For 7 crystals of space group Pm-3n that contain gallium, the table gives the mean nearest-neighbour distance and density as PBE calculations in VASP 6.6.1 yield them. We derive the mean atomic mass from the formula rather than from the calculations.

| crystal | mean atomic mass (u) | mean nearest-neighbour distance (Å) | density (g/cm³) |
|---|---|---|---|
| V3Ga | 56 | 2.4641 | 6.7 |
| Cr3Ga | 56 | 2.3634 | 7.7 |
| Mn3Ga | 59 | 2.3264 | 8.4 |
| Nb3Ga | 87 | 2.6653 | 8.3 |
| GaMo3 | 89 | 2.5568 | 9.7 |
| Ga3Au | 102 | 2.7389 | 9.0 |
| Ta3Ga | 153 | 2.6732 | 14.5 |

The mean nearest-neighbour distance and the mean atomic mass mostly rise together in this table. V3Ga and Mn3Ga run against this trend: V3Ga has the larger mean nearest-neighbour distance (2.4641 Å against 2.3264 Å), yet its mean atomic mass is lower, 56 u against 59 u. Replacing one element by the next in its group raises the mean nearest-neighbour distance each time: V3Ga 2.4641 Å, Nb3Ga 2.6653 Å, Ta3Ga 2.6732 Å.